### Calculated band gap and surface energy of films that contain indium

Using VASP at the PBE level, we calculated the band gap and surface energy of 13 films that contain indium. The results are tabulated below.

```
crystal,crystal structure,film,band gap (eV),surface energy (J/m²)
AlIn2AsP2(100),Imm2,4.2 Å,1.91,0.5
Al2GaIn2As5(010),Cm,4.2 Å,1.72,0.4
AlIn2As3(11-20),P3m1,4.3 Å,1.69,0.4
AlGaIn2P4(11-20),P3m1,6.1 Å,1.19,0.6
In2O3(100),C2/m,6.4 Å,1.04,0.5
AlIn3P4(010),Cm,6.2 Å,0.73,0.7
AlIn4As2P3(11-20),R3m,6.3 Å,0.65,0.6
In2SeS2(100),C2,19.8 Å,0.43,0.3
AlInCu2O4(010),C2/m,7.7 Å,0.22,0.8
In3Pd2(10-10),P-3m1,12.0 Å,0.00,1.0
TaInS2(11-20),P-6m2,6.7 Å,0.00,1.0
Li3GaIn(11-20),R3m,4.6 Å,0.00,0.6
MnInNi2(110),Heusler,4.3 Å,0.00,1.3
```

As a rule, though not in every case, the surface energy is lower where the band gap is larger. AlGaIn2P4(11-20) and In2SeS2(100) go against this tendency. AlGaIn2P4(11-20) has the larger band gap (1.19 eV against 0.43 eV), yet its surface energy is higher (0.6 J/m² against 0.3 J/m²). The 4 crystals that contain arsenic have a mean band gap of 1.49 eV, compared with 0.40 eV for the rest.